This entry covers 15 crystals of four elements. Their net spin moments per atom were calculated with WC, using FLEUR MaX-R8.1. Structures were relaxed beforehand with PBEsol. The mean atomic mass is not a calculated result. It follows from the formula. Some of these crystals exist only on paper. The calculations do not tell which of them can be made.

```
crystal      structure  net moment per atom (μB)  mean atomic mass (u)
HfTi2NbO8         C2/m                     0.041                 41.26
La3TiAl2O9      P4/mmm                     0.047                 44.17
Ba2ZrMoO6        Fm-3m                     0.058                 55.78
Ti2TaNbO8         C2/m                     0.061                 41.47
Cr2WMoN4          Pmm2                     0.185                 54.98
Ti2TaCrC2     P6_3/mmc                     0.352                 58.78
TaFeSi2Pb2        C2/m                     0.356                117.89
Co3Ni3PtW        P-4m2                     0.394                 91.47
Mn2NiPd3Ge3       Amm2                     0.751                 78.41
Fe3Ni5Pt3Ir       Pmmm                     1.113                103.20
MnCo3Ni3Pt       P-4m2                     1.122                 75.36
GdYPt2Bi2          R3m                     1.166                175.71
MnCoNiPt          Imma                     1.225                 91.91
FeCoNiPt          Pmmm                     1.377                 92.14
MnFe3Ni5Pt3       Pmmm                     1.380                 91.76
```

Where the mean atomic mass is higher, the net spin moment per atom is mostly larger too. Compare TaFeSi2Pb2 with MnCo3Ni3Pt. The mean atomic mass of TaFeSi2Pb2 is higher, at 117.89 u versus 75.36 u. Its net spin moment per atom, at 0.356 μB versus 1.122 μB, is smaller all the same. Fe3Ni5Pt3Ir and MnFe3Ni5Pt3 form a further exception. Fe3Ni5Pt3Ir has the higher mean atomic mass, 103.20 u against 91.76 u, yet its net spin moment per atom is smaller, 1.113 μB against 1.380 μB.